Shear modulus, longitudinal speed of sound and Debye temperature in crystals of two elements from calculations

For 12 crystals of two elements, the shear modulus, longitudinal speed of sound and Debye temperature were calculated with r2SCAN. The calculations were done in VASP 6.6.1. The table shows the results. The mean atomic mass column was not calculated. It comes from the formula of each crystal.

```
crystal             shear modulus (GPa)  mean atomic mass (u)  longitudinal speed of sound (km/s)  elastic Debye temperature (K)
MoB2 (P6_3/mmc)                     234                 39.19                                9.43                          906.4
TaSi2 (P6_422)                      156                 79.04                                6.67                          558.4
MnCo (CsCl type)                    113                 56.94                                6.54                          544.2
VMo3 (Fm-3m)                        108                 84.70                                6.55                          458.3
V2In (I4/mmm)                        92                 72.23                                5.95                          457.7
HfSe (WC type)                       84                128.73                                4.76                          339.6
TaW (CsCl type)                      66                182.39                                4.38                          250.7
SiGe (Pmm2)                          63                 50.36                                6.55                          474.7
Si7Sn (Amm2)                         60                 39.41                                7.43                          526.8
AlPd (CsCl type)                     59                 66.70                                5.68                          380.2
ScGa3 (Cu3Au type)                   42                 63.53                                4.70                          337.2
LiCl (rock salt)                     24                 21.20                                5.67                          435.1
```

MoB2 has a Debye temperature of 906.4 K. This is the highest Debye temperature in the table. TaW has the lowest Debye temperature, at 250.7 K. Most crystals with a higher longitudinal speed of sound also show a higher Debye temperature. This does not have to hold for every pair. Comparing VMo3 and MnCo shows an exception. The longitudinal speed of sound is higher for VMo3 (6.55 km/s) than for MnCo (6.54 km/s). The Debye temperature, however, is lower for VMo3 (458.3 K) than for MnCo (544.2 K).